**Worked example: formation energy, mean nearest-neighbour distance and density of crystals that contain platinum**

In this example, 12 crystals that contain platinum are compared. Their formation energy, mean nearest-neighbour distance and density were calculated with PET-OMat-S, using UPET 0.3.1. The mean atomic mass is not calculated in the same way as the other columns. It is obtained from the formula alone.

```
crystal         structure  formation energy (eV/atom)  mean atomic mass (u)  mean nearest-neighbour distance (Å)  density (g/cm³)
CoCuPt2             P-6m2                     -0.0926                128.16                                2.645           15.443
PtRu5                Pmmm                      0.0641                116.74                                2.656           13.759
PtIr3Si4             P4mm                     -0.5207                110.51                                2.422           12.874
MnNi6Pt              Pmm2                     -0.0724                 75.27                                2.518           10.638
MnPtAs       half-Heusler                     -0.2904                108.31                                2.602            9.945
Fe6CoPt              R-3m                     -0.0564                 73.64                                2.445            9.940
TiPtGe       half-Heusler                     -0.8740                105.19                                2.593            9.759
Fe6Co6NiPt           P4mm                     -0.0367                 67.32                                2.451            9.524
Co3PtRu2Si3          Amm2                     -0.2761                 73.14                                2.373            9.224
Al4Pt2Ru2Mo          P3m1                     -0.2944                 88.46                                2.504            8.443
Co3PtSiS2            R-3m                     -0.0943                 66.30                                2.275            8.235
CoPt2Si6             Immm                     -0.4498                 68.62                                2.371            7.568
```

For PtRu5, the mean nearest-neighbour distance is largest in the table, at 2.656 Å. For Co3PtSiS2, it is smallest, at 2.275 Å. A higher mean atomic mass mostly goes with a larger mean nearest-neighbour distance in this table, but not in every case. Not all crystals follow the trend, as PtIr3Si4 and MnNi6Pt show. The mean atomic mass is higher for PtIr3Si4 (110.51 u versus 75.27 u), but the mean nearest-neighbour distance of PtIr3Si4, 2.422 Å, is smaller than that of MnNi6Pt, 2.518 Å. Whether all of these crystals can be made is not shown by calculations of this kind, and some of them exist only on paper.